## Data brief: effective electron mass and band gap of crystals of two elements

Calculated values of effective electron mass and band gap are given for 17 crystals of two elements. The calculations used GLLB-SC in GPAW. Before the calculations, the structures were relaxed using HSE06. The mean atomic mass column follows directly from each formula and was not calculated.

\begin{tabular}{lrrrr}
\hline
crystal & structure & electron mass (mₑ) & band gap (eV) & mean atomic mass (u) \\
\hline
SiO2 & P6\_3/mmc & 0.624 & 10.178 & 20.0 \\
SiO2 & I-42d & 0.601 & 10.298 & 20.0 \\
Si3N4 & P31c & 0.427 & 7.636 & 20.0 \\
Al2O3 & R-3c & 0.429 & 9.787 & 20.4 \\
AlN & wurtzite & 0.323 & 6.545 & 20.5 \\
CaO & rock salt & 0.633 & 7.310 & 28.0 \\
Ge3N4 & P6\_3/m & 0.261 & 3.820 & 39.1 \\
ZrO2 & P4\_2/nmc & 1.029 & 7.213 & 41.1 \\
CdP2 & Pna2\_1 & 0.543 & 2.415 & 58.1 \\
CaSe & CsCl type & 0.469 & 2.310 & 59.5 \\
In2S3 & R-3c & 0.114 & 1.591 & 65.2 \\
HfO2 & P4\_2/nmc & 0.985 & 7.864 & 70.2 \\
BaO & NiAs type & 0.561 & 5.353 & 76.7 \\
SrSe & CsCl type & 0.421 & 3.251 & 83.3 \\
CdSe & zinc blende & 0.093 & 1.377 & 95.7 \\
ZnTe & zinc blende & 0.094 & 1.866 & 96.5 \\
CdTe & wurtzite & 0.084 & 1.374 & 120.0 \\
\hline
\end{tabular}

- The mean atomic mass and the band gap broadly run in opposite directions: crystals with a higher mean atomic mass generally have a smaller band gap.
- HfO2 and Ge3N4 run against this: HfO2 has the higher mean atomic mass (70.2 u against 39.1 u), yet its band gap is larger, 7.864 eV against 3.820 eV.
- Of all the entries, SiO2 (I-42d) has the largest band gap, at 10.298 eV. The smallest band gap, 1.374 eV, is found for CdTe.